# Effective electron mass, ionisation energy, minimum direct gap and electron affinity for single layers that contain fluorine

Calculated values of effective electron mass, ionisation energy, minimum direct gap and electron affinity are reported here for 9 single layers that contain fluorine. They were obtained with GPAW at the PBEsol level.

```
crystal   electron mass (mₑ)  ionisation energy (eV)  minimum direct gap (eV)  electron affinity (eV)
SrBiSe2F               0.108                     5.2                     0.69                   4.515
SrBiS2F                0.099                     5.1                     0.73                   4.405
SrBiTe2F               0.127                     5.3                     0.83                   4.451
SrBiO2F                0.202                     4.8                     1.38                   3.397
PbBrF                  0.414                     7.0                     3.44                   4.135
CdF2                   0.550                     8.7                     3.82                   4.871
PbClF                  0.538                     7.2                     4.13                   3.845
CsF                    0.821                     5.2                     4.68                   0.709
RbF                    0.804                     5.6                     4.92                   0.766
```

The values of effective electron mass span the interval between 0.099 mₑ, for SrBiS2F, and 0.821 mₑ, for CsF. There is a broad tendency for the effective electron mass to increase with the minimum direct gap: entries with a larger minimum direct gap mostly show a larger effective electron mass. A comparison of SrBiS2F and SrBiSe2F runs against this tendency. SrBiS2F has the larger minimum direct gap of the two (0.73 eV against 0.69 eV), while its effective electron mass (0.099 mₑ) is smaller than that of SrBiSe2F (0.108 mₑ). The 4 crystals that contain strontium have a mean effective electron mass of 0.134 mₑ, compared with 0.625 mₑ for the remainder.